Crystals of space group I-4, calculated extinction coefficient at 589 nm and onset of strong absorption

Values of extinction coefficient at 589 nm and onset of strong absorption for 14 crystals of space group I-4 follow. They were calculated with HSE06 in VASP 6.6.1.

```json
[
  {"crystal": "CdCu2SiTe4", "extinction coefficient at 589 nm": 0.446, "onset of absorption above 10 per μm (eV)": 2.118},
  {"crystal": "AlGaAu2Se4", "extinction coefficient at 589 nm": 0.233, "onset of absorption above 10 per μm (eV)": 2.516},
  {"crystal": "ZnCuAgSiSe4", "extinction coefficient at 589 nm": 0.133, "onset of absorption above 10 per μm (eV)": 2.990},
  {"crystal": "Mg2SiSnAs4", "extinction coefficient at 589 nm": 0.102, "onset of absorption above 10 per μm (eV)": 2.647},
  {"crystal": "MgCuAgSiSe4", "extinction coefficient at 589 nm": 0.074, "onset of absorption above 10 per μm (eV)": 3.238},
  {"crystal": "AlGaAg2Se4", "extinction coefficient at 589 nm": 0.061, "onset of absorption above 10 per μm (eV)": 3.265},
  {"crystal": "MgBeGe2P4", "extinction coefficient at 589 nm": 0.005, "onset of absorption above 10 per μm (eV)": 2.996},
  {"crystal": "GeCO4", "extinction coefficient at 589 nm": 0.000, "onset of absorption above 10 per μm (eV)": 7.846},
  {"crystal": "SiGeO4", "extinction coefficient at 589 nm": 0.000, "onset of absorption above 10 per μm (eV)": 7.943},
  {"crystal": "Sc2CuAgS4", "extinction coefficient at 589 nm": 0.000, "onset of absorption above 10 per μm (eV)": 3.323},
  {"crystal": "GeSnO4", "extinction coefficient at 589 nm": 0.000, "onset of absorption above 10 per μm (eV)": 5.230},
  {"crystal": "TiGeO4", "extinction coefficient at 589 nm": 0.000, "onset of absorption above 10 per μm (eV)": 6.432},
  {"crystal": "Zn4SiGeO8", "extinction coefficient at 589 nm": 0.000, "onset of absorption above 10 per μm (eV)": 5.551},
  {"crystal": "Li2AlGaSe4", "extinction coefficient at 589 nm": 0.000, "onset of absorption above 10 per μm (eV)": 4.182}
]
```

In most cases a crystal with a higher extinction coefficient at 589 nm has a lower onset of strong absorption. ZnCuAgSiSe4 is an exception: its extinction coefficient at 589 nm is higher than that of Mg2SiSnAs4 (0.133 against 0.102), yet its onset of strong absorption is higher (2.990 eV against 2.647 eV). For the 5 crystals that contain oxygen, the onset of strong absorption averages 6.600 eV. The remaining crystals average 3.031 eV. The highest onset of strong absorption belongs to SiGeO4, at 7.943 eV. The lowest onset of strong absorption belongs to CdCu2SiTe4, at 2.118 eV.

The calculations leave open whether every crystal here can be made. Some exist only on paper.